Computed longitudinal speed of sound and Fermi velocity for a set of crystals of three elements

This entry collects the longitudinal speed of sound and Fermi velocity of 10 crystals of three elements. The values are results of vdW-DF-cx calculations performed with SIESTA.

\begin{tabular}{lrrr}
\hline
crystal & structure & longitudinal speed of sound (km/s) & mean Fermi velocity (×10⁵ m/s) \\
\hline
LiIn2Pt & Heusler & 3.553 & 11.3 \\
LiIn2Ir & Heusler & 3.984 & 8.8 \\
LiIn2Rh & Heusler & 4.189 & 8.9 \\
GeSnPb2 & P-4m2 & 2.843 & 6.4 \\
Li2InNi & F-43m & 4.404 & 6.6 \\
HfMoN2 & P-6m2 & 6.432 & 2.7 \\
LuTlCu2 & Heusler & 3.709 & 8.0 \\
HgPbTe2 & R-3m & 2.789 & 6.1 \\
AgAuPd2 & C2/m & 4.138 & 5.5 \\
LiLuCu2 & Heusler & 3.473 & 5.4 \\
\hline
\end{tabular}

Within this set of crystals, the Fermi velocity shows no evident dependence on the longitudinal speed of sound. The highest longitudinal speed of sound in the table belongs to HfMoN2 (6.432 km/s). The lowest is that of HgPbTe2 (2.789 km/s).